Listed are 18 crystals of space group R-3m and their maximum atomic spin moment, Fermi velocity and degree of spin polarisation near the Fermi level. The calculations used PBE and were carried out in FLEUR. The structures were relaxed with a different method, PBEsol, before these calculations. Unlike the other columns, the mean atomic mass needs no calculation. The formula fixes it.

| crystal | max. spin moment of an atom (μB) | mean atomic mass (u) | mean Fermi velocity (×10⁵ m/s) | degree of spin polarisation (%) |
|---|---|---|---|---|
| LiDySe2 | 4.812 | 81.85 | 0.2 | 99.9 |
| CsNdTe2 | 3.220 | 133.09 | 0.3 | 100.0 |
| NaVS2 | 1.787 | 34.51 | 0.8 | 99.9 |
| ScVAs2 | 1.544 | 61.44 | 2.0 | 75.2 |
| AlCo2Rh | 1.073 | 61.94 | 2.3 | 18.6 |
| FeNi3 | 2.413 | 57.98 | 2.8 | 64.8 |
| Co2NiRh | 1.810 | 69.87 | 2.9 | 51.4 |
| NiAu | 0.402 | 127.83 | 3.0 | 64.0 |
| NiPd | 0.834 | 82.56 | 3.0 | 76.7 |
| Co3Ru | 1.694 | 69.47 | 3.0 | 34.8 |
| CoNi2Pt | 1.835 | 92.85 | 3.1 | 71.1 |
| NiRh | 0.714 | 80.80 | 3.2 | 20.9 |
| CoGe | 0.157 | 65.78 | 3.4 | 14.1 |
| Co2RhRu | 1.300 | 80.46 | 3.5 | 16.1 |
| FeAu | 2.852 | 126.41 | 3.8 | 68.7 |
| FePd | 2.929 | 81.13 | 3.9 | 67.9 |
| NbCrN2 | 1.946 | 43.23 | 4.8 | 3.0 |
| MnZnTe2 | 3.690 | 93.88 | 5.0 | 0.7 |

In most pairs of crystals, the one with the higher degree of spin polarisation near the Fermi level has the lower Fermi velocity. Not every crystal fits. FeAu has the higher degree of spin polarisation near the Fermi level (68.7 %, against 18.6 % for AlCo2Rh) but the higher Fermi velocity (3.8 ×10⁵ m/s, against 2.3 ×10⁵ m/s). Among these crystals, CsNdTe2 has the highest degree of spin polarisation near the Fermi level (100.0 %) and MnZnTe2 the lowest degree of spin polarisation near the Fermi level (0.7 %).